All values below are calculated results, not measurements: minimum optical phonon frequency and formation energy of 9 crystals that contain arsenic, obtained with PET-MAD-S 1.6 using UPET.

| crystal | structure | min. optical phonon at Γ (cm⁻¹) | formation energy (eV/atom) |
|---|---|---|---|
| In6AsP5 | Cm | 51.96 | -0.3747 |
| HgSiSbAs | I2_12_12_1 | 27.21 | 0.0546 |
| Al6Sb3As2P | Cm | 49.19 | -0.4036 |
| Al4AsP3 | Cm | 94.52 | -0.7021 |
| MgPbAsP | R3m | 43.20 | -0.1726 |
| ZnSnSbAs | R3m | 42.23 | -0.1526 |
| Al2AsP | Cm | 83.17 | -0.6713 |
| TlAuAs2 | P4/mmm | -81.67 | 0.2399 |
| Ga2CuAsS2 | I-4m2 | 72.61 | -0.6020 |

Crystals with a higher minimum optical phonon frequency tend to have a lower formation energy, though not without exceptions. In6AsP5 and Al6Sb3As2P do not fit the tendency. The minimum optical phonon frequency of In6AsP5 is higher (51.96 cm⁻¹ against 49.19 cm⁻¹), while its formation energy is higher (-0.3747 eV/atom against -0.4036 eV/atom). Mean minimum optical phonon frequency: 75.63 cm⁻¹ for the 3 crystals that contain aluminium, 25.92 cm⁻¹ for the remaining ones. Read the minus signs in the phonon frequencies as imaginary frequencies. Where they appear, the structure is not stable in the form used for the calculation.